Table of mean nearest-neighbour distance and surface energy for films with (001) faces

For 13 films with (001) faces, we calculated the mean nearest-neighbour distance and surface energy with PET-OMAD-S, using UPET 0.3.1. The results are collected in the table.

```
crystal       crystal structure    film  mean nearest-neighbour distance (Å)  surface energy (J/m²)
KCl(001)              rock salt   6.2 Å                                3.070                  0.128
PbTe(001)             rock salt   6.4 Å                                2.993                  0.163
SrS(001)              rock salt  17.9 Å                                2.961                  0.423
LaSe(001)             rock salt  15.3 Å                                2.967                  0.457
SrSi2(001)               P4_332   8.1 Å                                2.633                  0.813
Ag(001)                     fcc  12.0 Å                                2.845                  1.159
AgAu4(001)                 Immm  14.7 Å                                2.810                  1.164
TiN(001)              rock salt   6.3 Å                                2.052                  1.360
RuS2(001)                  Pnnm  14.4 Å                                2.231                  1.602
TaSi2(001)               I4/mmm  12.2 Å                                2.601                  2.143
VSi2(001)                  Fddd  12.5 Å                                2.443                  2.172
CoWP(001)                  Pnma   6.7 Å                                2.242                  2.659
ZrTa2C3(001)               Immm  19.3 Å                                2.208                  4.093
```

With 4.093 J/m², the surface energy of ZrTa2C3(001) is the highest in this table. The surface energy of KCl(001), 0.128 J/m², is the lowest. On the whole, the surface energy falls as the mean nearest-neighbour distance rises: where the mean nearest-neighbour distance is larger, the surface energy is mostly lower. One exception is VSi2(001), whose mean nearest-neighbour distance of 2.443 Å is larger than the 2.052 Å of TiN(001), whilst its surface energy, 2.172 J/m², is higher than 1.360 J/m². A close mean nearest-neighbour distance does not mean a close surface energy. For RuS2(001), the mean nearest-neighbour distance is 2.231 Å and the surface energy 1.602 J/m², for ZrTa2C3(001) the mean nearest-neighbour distance is 2.208 Å and the surface energy 4.093 J/m².